Listed below are 14 crystals that contain lithium, each with its maximum zone-centre phonon frequency without LO shift, elastic constant C11, elastic constant C44 and bulk modulus as calculated with PBE in the unnamed plane-wave code.

| crystal | structure | max. phonon at Γ, no LO shift (cm⁻¹) | C11 (GPa) | C44 (GPa) | bulk modulus (GPa) |
|---|---|---|---|---|---|
| Li2TaAsO6 | R-3 | 833.74 | 297.56 | 134 | 161 |
| NaLiTa2O6 | R32 | 902.60 | 261.57 | 80 | 139 |
| LiIn2CuS4 | I-4 | 364.80 | 63.97 | 30 | 49 |
| LiNi3C | Pm-3m | 604.76 | 314.78 | 30 | 164 |
| Li2CdSiS4 | I-4 | 487.63 | 56.74 | 27 | 40 |
| LiSbS3 | R3c | 314.49 | 75.36 | 25 | 44 |
| LiY6Al | P-6m2 | 312.26 | 67.70 | 22 | 40 |
| Li2AuP | P6_3/mmc | 424.21 | 135.17 | 21 | 61 |
| Li2MgZnAg4 | R-3m | 326.49 | 98.68 | 16 | 59 |
| LiPb | CsCl type | 241.80 | 43.77 | 15 | 33 |
| LiY6Sc | P-6m2 | 264.86 | 64.26 | 11 | 38 |
| Na3LiI4 | R-3m | 237.82 | 26.11 | 10 | 16 |
| LiAg3O2 | R-3m | 748.95 | 72.28 | 7 | 66 |
| Li6WSnS8 | P-42m | 472.05 | 25.97 | 2 | 9 |

With 902.60 cm⁻¹, NaLiTa2O6 has the highest maximum zone-centre phonon frequency without LO shift in the table, and Na3LiI4 has the lowest, at 237.82 cm⁻¹. Broadly, the maximum zone-centre phonon frequency without LO shift and the bulk modulus move in the same direction: the higher the one, the higher the other, with some exceptions. For Li6WSnS8, the maximum zone-centre phonon frequency without LO shift of 472.05 cm⁻¹ exceeds the 312.26 cm⁻¹ of LiY6Al, yet its bulk modulus is lower, 9 GPa against 40 GPa, contrary to the trend. For the 3 crystals that contain oxygen, the maximum zone-centre phonon frequency without LO shift averages 828.43 cm⁻¹, whereas the other crystals average 368.29 cm⁻¹.